Below are 11 films that contain copper. For each, the mean nearest-neighbour distance and density of states near the Fermi level were calculated. The calculations used PBEsol in GPAW 26.7.0.

```
crystal          crystal structure                    film  mean nearest-neighbour distance (Å)  DOS within 0.2 eV of the Fermi level (states/eV per atom)
Ti2Cu(100)                  I4/mmm                   4.3 Å                                 2.59                                                       1.57
Mn2CuSn(100)                  Ama2                   4.3 Å                                 2.59                                                       1.08
CuAu2(001)                    C2/c                   6.8 Å                                 2.70                                                       0.27
Al4CuRu(100)                P2_1/m                   8.2 Å                                 2.45                                                       0.46
GaCuAuSn(10-10)                  –  7 Å, Ga at the surface                                 2.56                                                       0.39
CuAu2Pd3(11-20)                  –  8 Å, Cu at the surface                                 2.58                                                       0.87
ZnCuTe2(11-20)                P3m1                   4.1 Å                                 2.46                                                       0.48
TiNbCu4(110)                  Amm2                   3.8 Å                                 2.44                                                       0.91
Cu2AuSn(10-10)                   –  7 Å, Au at the surface                                 2.52                                                       0.45
AlNi2Cu(110)                  Pmm2                   8.3 Å                                 2.43                                                       0.64
CoNiCu(100)                   Imm2                   4.9 Å                                 2.36                                                       1.32
```

The mean nearest-neighbour distance and the density of states near the Fermi level are not clearly related here. The mean nearest-neighbour distance ranges from 2.36 Å for CoNiCu(100) to 2.70 Å for CuAu2(001).